# Crystals that contain scandium: electronic permittivity and static permittivity

For 10 crystals that contain scandium we computed the electronic permittivity and static permittivity at the r2SCAN level in the unnamed plane-wave code. The results are given in the following table.

```
crystal      structure  electronic relative permittivity  static relative permittivity
Y2Sc3In3N8        Pmm2                              8.51                            49
Sc2GaN3          P-3m1                              8.51                            44
Sc2InN3           Immm                              8.39                            41
Sc3AlGaInN6         Cm                              8.02                            43
Sc3AlInN5           Cm                              7.95                            42
ScAlN2            C2/m                              7.16                            48
Sc2CuAgS4        I-42m                              6.75                            10
Y2ScAu3O6         C2/m                              5.56                            12
ScAl2N3           P3m1                              5.05                            10
ScTaO4          Cmc2_1                              4.54                            24
```

The 7 crystals that contain nitrogen have a mean static permittivity of 40, compared with 15 for the others. The static permittivity and the electronic permittivity mostly move together here. A crystal with a higher static permittivity usually also has a higher electronic permittivity. For ScAlN2 against Sc2InN3 it works the other way: the higher static permittivity belongs to ScAlN2 (48 against 41), but the electronic permittivity of ScAlN2 is lower (7.16 against 8.39). The same happens with ScTaO4 and Sc2CuAgS4. The static permittivity of ScTaO4, at 24, is higher than the 10 of Sc2CuAgS4, but the electronic permittivity of ScTaO4 is lower, at 4.54 against 6.75.